Density and volume per atom of crystals of two elements: calculated values

This table holds calculated density and volume per atom for 13 crystals of two elements. The calculations used PET-OMAD-S and were run in UPET. The mean atomic mass in the table is not a result of the calculations. It follows from the formula of each crystal.

| crystal | structure | density (g/cm³) | mean atomic mass (u) | volume per atom (Å³) |
|---|---|---|---|---|
| TaGe2 | P6_222 | 11.43 | 108.74 | 15.8 |
| TaGa3 | Cu3Au type | 10.34 | 97.53 | 15.7 |
| Cu3Bi2 | P-3m1 | 10.23 | 121.72 | 19.8 |
| Ag3Sn | P-6m2 | 9.78 | 110.58 | 18.8 |
| TiMo7 | C2/m | 9.77 | 89.94 | 15.3 |
| IrSi2 | fluorite | 9.04 | 82.80 | 15.2 |
| LuGa3 | Cu3Au type | 8.94 | 96.03 | 17.8 |
| TiSe | NiAs type | 6.39 | 63.42 | 16.5 |
| GeSn | Imm2 | 5.56 | 95.67 | 28.6 |
| TiGe | zinc blende | 4.17 | 60.25 | 24.0 |
| SrSi2 | P4_132 | 3.49 | 47.93 | 22.8 |
| Si5Ge | Cm | 2.69 | 35.51 | 21.9 |
| Li2Se | Pn-3m | 1.91 | 30.95 | 26.9 |

The volume per atom is largest for GeSn (28.6 Å³) and smallest for IrSi2 (15.2 Å³). Crystals with a higher density mostly have a smaller volume per atom. Against this trend, TaGe2 has a volume per atom of 15.8 Å³, which is larger than the 15.2 Å³ of IrSi2, although its density of 11.43 g/cm³ is higher than the 9.04 g/cm³ of IrSi2. TaGe2 is the denser of the two even though its volume per atom is larger. Its atoms are heavier on average, 108.74 u against 82.80 u for IrSi2, and since density is mean atomic mass over volume per atom, this is what decides it. The same kind of exception appears when I compare Cu3Bi2 with TiSe. The density of Cu3Bi2 is 10.23 g/cm³ and that of TiSe is 6.39 g/cm³, so Cu3Bi2 has the higher density. Even so, the volume per atom of Cu3Bi2 (19.8 Å³) is larger than that of TiSe (16.5 Å³). Although Cu3Bi2 has the larger volume per atom, it is denser than TiSe. The reason is the mean atomic mass: 121.72 u for Cu3Bi2 against 63.42 u for TiSe. Density is that mass divided by the volume per atom.